## Electron affinity and band gap of films with (100) faces from calculation

All values of electron affinity and band gap in the table refer to 11 films with (100) faces and were computed with VASP at the HSE03 level. The crystal structures used in these calculations had previously been relaxed at the PBEsol level.

```
crystal          crystal structure    film  electron affinity (eV)  band gap (eV)
Te2Se(100)                      C2  14.4 Å                   4.109            0.8
Hg3Te2Se(100)                I-4m2   6.8 Å                   4.187            1.1
LaCuSeO(100)                P4/nmm   4.0 Å                   2.571            1.9
Zn5TeSe2S2(100)               Imm2   6.0 Å                   3.498            2.1
TiSiO4(100)                   Cmmm  15.6 Å                   6.265            2.2
TiSnO4(100)                  I-4m2   5.8 Å                   3.866            3.4
SnSiO4(100)                P-42_1m   8.9 Å                   5.337            3.4
La2Si3N4O3(100)            P-42_1m   3.9 Å                   1.638            3.5
GeO2(100)                   rutile  11.1 Å                   5.922            3.7
SiGeN2O(100)                  P2_1  19.2 Å                   3.404            4.2
ZrTiO4(100)                  I-4m2   3.9 Å                   3.062            5.0
```

The band gap does not follow the electron affinity in any evident way across this set. The 4 crystals that contain selenium have a mean band gap of 1.5 eV, while the remaining ones average 3.6 eV.